The table below lists the electron affinity, ionisation energy and minimum direct gap of 9 films that contain oxygen, all calculated with WC in GPAW. Before these calculations, all structures were relaxed with PBE.

| crystal | crystal structure | film | electron affinity (eV) | ionisation energy (eV) | minimum direct gap (eV) |
|---|---|---|---|---|---|
| Rh2O3(0001) | R-3c | 7.0 Å | 4.619 | 4.896 | 0.32 |
| TaNO(010) | P2_1/c | 10.1 Å | 2.532 | 3.263 | 0.73 |
| Ge2N2O(010) | Cmc2_1 | 11.7 Å | 4.800 | 6.566 | 1.77 |
| Ta2O5(010) | Cmmm | 13.1 Å | 4.765 | 5.670 | 1.90 |
| PbSb2O6(11-20) | P-31m | 10.8 Å | 4.845 | 7.025 | 2.18 |
| LiNbO3(11-20) | R3c | 10.4 Å | 3.586 | 6.690 | 3.10 |
| LiTaO3(11-20) | R3c | 10.4 Å | 3.273 | 6.672 | 3.40 |
| GeO2(0001) | P3_221 | 9.6 Å | 4.767 | 8.152 | 3.50 |
| TaAlO4(001) | C2/m | 6.2 Å | 2.617 | 6.876 | 4.26 |

TaAlO4(001) has the largest minimum direct gap in the table, 4.26 eV, and Rh2O3(0001) the smallest minimum direct gap, 0.32 eV. In most cases, a crystal with a higher ionisation energy also has a larger minimum direct gap. Compared with LiTaO3(11-20), PbSb2O6(11-20) has the higher ionisation energy (7.025 eV against 6.672 eV). Even so, its minimum direct gap is smaller: 2.18 eV against 3.40 eV. Ge2N2O(010) and LiTaO3(11-20) have nearly the same ionisation energy, 6.566 eV and 6.672 eV, but clearly different minimum direct gap, 1.77 eV and 3.40 eV.